Computed effective electron mass and ionisation energy for sheets that contain bismuth

Below are the effective electron mass and ionisation energy of 8 sheets that contain bismuth. All values come from calculations with PBEsol in VASP 6.6.1.

```json
[
  {"crystal": "BiCl3", "electron mass (mₑ)": 0.738, "ionisation energy (eV)": 7.70},
  {"crystal": "BaBi2Te4", "electron mass (mₑ)": 0.109, "ionisation energy (eV)": 5.73},
  {"crystal": "Ge2Bi2Se5", "electron mass (mₑ)": 0.114, "ionisation energy (eV)": 5.44},
  {"crystal": "Bi3SbTe3Se3", "electron mass (mₑ)": 0.097, "ionisation energy (eV)": 5.33},
  {"crystal": "Bi5SbTe9", "electron mass (mₑ)": 0.088, "ionisation energy (eV)": 5.26},
  {"crystal": "Bi2Sb2Te3Se3", "electron mass (mₑ)": 0.104, "ionisation energy (eV)": 5.23},
  {"crystal": "BiSb3Te3Se3", "electron mass (mₑ)": 0.099, "ionisation energy (eV)": 5.08},
  {"crystal": "GeBiSbTe4", "electron mass (mₑ)": 0.092, "ionisation energy (eV)": 5.00}
]
```

The highest ionisation energy in the table belongs to BiCl3 (7.70 eV), the lowest to GeBiSbTe4 (5.00 eV). Where the effective electron mass is larger, the ionisation energy is usually higher too.

With an effective electron mass of 0.104 mₑ, Bi2Sb2Te3Se3 exceeds Bi3SbTe3Se3 (0.097 mₑ) in this respect, yet the ionisation energy of Bi2Sb2Te3Se3, 5.23 eV, is lower than that of Bi3SbTe3Se3, 5.33 eV. Also at odds with the tendency are BiSb3Te3Se3 and Bi5SbTe9. With 0.099 mₑ against 0.088 mₑ, BiSb3Te3Se3 has the larger effective electron mass, while its ionisation energy is lower (5.08 eV compared with 5.26 eV for Bi5SbTe9). Of the entries, 5 contain antimony, and their mean ionisation energy is 5.18 eV, compared with 6.29 eV for the remaining crystals.